What you see in the table are the shear modulus and volume per atom of 8 crystals that contain silver, calculated with PBE using VASP 6.6.1. Unlike the other columns, the mean atomic mass is fixed by the formula alone.

| crystal | structure | mean atomic mass (u) | shear modulus (GPa) | volume per atom (Å³) |
|---|---|---|---|---|
| AlCoAg | P3m1 | 65 | 38.0 | 14.521 |
| ZnAg3 | Cu3Au type | 97 | 27.2 | 17.076 |
| Li2AgBi | Cmcm | 83 | 16.8 | 21.809 |
| Na3Ag2F5 | Immm | 38 | 17.1 | 14.283 |
| LiAgF2 | P3m1 | 38 | 13.9 | 13.425 |
| NbAg3Se4 | P-43m | 92 | 10.8 | 30.551 |
| LiAgH2 | Pmn2_1 | 29 | 22.2 | 10.645 |
| MgSc3Ag4 | Im-3m | 74 | 28.1 | 19.978 |

If you scan the shear modulus column, the top value belongs to AlCoAg with 38.0 GPa and the bottom value to NbAg3Se4 with 10.8 GPa. If you look for a relation between the volume per atom and the shear modulus here, you won't find a clear one. AlCoAg (14.521 Å³) and Na3Ag2F5 (14.283 Å³) are close in volume per atom. In shear modulus they are clearly apart, at 38.0 GPa and 17.1 GPa.